We calculated the mean nearest-neighbour distance, minimum direct gap and bulk modulus of 14 crystals that contain arsenic with PBE+D4, using CP2K. The table collects the results. Mean atomic mass is given for reference. It is determined by the formula, not computed.

```json
[
  {"crystal": "Al3AsP2 (Imm2)", "mean nearest-neighbour distance (Å)": 2.376, "minimum direct gap (eV)": 1.6, "mean atomic mass (u)": 36.3, "bulk modulus (GPa)": 82.99},
  {"crystal": "Al3BAs4 (P-43m)", "mean nearest-neighbour distance (Å)": 2.264, "minimum direct gap (eV)": 1.2, "mean atomic mass (u)": 48.9, "bulk modulus (GPa)": 81.37},
  {"crystal": "Al2GaAs3 (P3m1)", "mean nearest-neighbour distance (Å)": 2.455, "minimum direct gap (eV)": 1.1, "mean atomic mass (u)": 58.1, "bulk modulus (GPa)": 71.92},
  {"crystal": "Al3SbAsP (Cm)", "mean nearest-neighbour distance (Å)": 2.431, "minimum direct gap (eV)": 0.9, "mean atomic mass (u)": 51.4, "bulk modulus (GPa)": 69.56},
  {"crystal": "Al2InAs3 (P3m1)", "mean nearest-neighbour distance (Å)": 2.481, "minimum direct gap (eV)": 0.8, "mean atomic mass (u)": 65.6, "bulk modulus (GPa)": 65.85},
  {"crystal": "As2Se3 (C2/m)", "mean nearest-neighbour distance (Å)": 2.550, "minimum direct gap (eV)": 0.6, "mean atomic mass (u)": 77.4, "bulk modulus (GPa)": 33.61},
  {"crystal": "As2Te3 (C2/m)", "mean nearest-neighbour distance (Å)": 2.763, "minimum direct gap (eV)": 0.5, "mean atomic mass (u)": 106.5, "bulk modulus (GPa)": 35.09},
  {"crystal": "AlGaSbAs (R3m)", "mean nearest-neighbour distance (Å)": 2.515, "minimum direct gap (eV)": 0.4, "mean atomic mass (u)": 73.3, "bulk modulus (GPa)": 58.67},
  {"crystal": "As2Te2Se (R-3m)", "mean nearest-neighbour distance (Å)": 2.814, "minimum direct gap (eV)": 0.3, "mean atomic mass (u)": 96.8, "bulk modulus (GPa)": 44.02},
  {"crystal": "AlBBiAs (P3m1)", "mean nearest-neighbour distance (Å)": 2.261, "minimum direct gap (eV)": 0.3, "mean atomic mass (u)": 80.4, "bulk modulus (GPa)": 72.06},
  {"crystal": "As2Te2Se (R3m)", "mean nearest-neighbour distance (Å)": 2.784, "minimum direct gap (eV)": 0.2, "mean atomic mass (u)": 96.8, "bulk modulus (GPa)": 50.66},
  {"crystal": "In3AsP2 (I-4m2)", "mean nearest-neighbour distance (Å)": 2.580, "minimum direct gap (eV)": 0.2, "mean atomic mass (u)": 80.2, "bulk modulus (GPa)": 61.42},
  {"crystal": "AlInSbAs (Pmm2)", "mean nearest-neighbour distance (Å)": 2.588, "minimum direct gap (eV)": 0.2, "mean atomic mass (u)": 84.6, "bulk modulus (GPa)": 53.91},
  {"crystal": "In3AsP2 (Imm2)", "mean nearest-neighbour distance (Å)": 2.572, "minimum direct gap (eV)": 0.2, "mean atomic mass (u)": 80.2, "bulk modulus (GPa)": 61.36}
]
```

Crystals with a larger mean nearest-neighbour distance mostly have a lower bulk modulus. As2Te2Se (R3m) and As2Se3 go against this. As2Te2Se (R3m) has the larger mean nearest-neighbour distance, 2.784 Å to 2.550 Å, while its bulk modulus of 50.66 GPa is higher than the 33.61 GPa of As2Se3.

Al3AsP2 and AlBBiAs also break the tendency. Al3AsP2 has the larger mean nearest-neighbour distance of the two, 2.376 Å against 2.261 Å, while its bulk modulus of 82.99 GPa is higher than the 72.06 GPa of AlBBiAs. As2Se3 (mean nearest-neighbour distance 2.550 Å) and In3AsP2 (Imm2) (mean nearest-neighbour distance 2.572 Å) are nearly level in mean nearest-neighbour distance. In bulk modulus they differ clearly, 33.61 GPa against 61.36 GPa.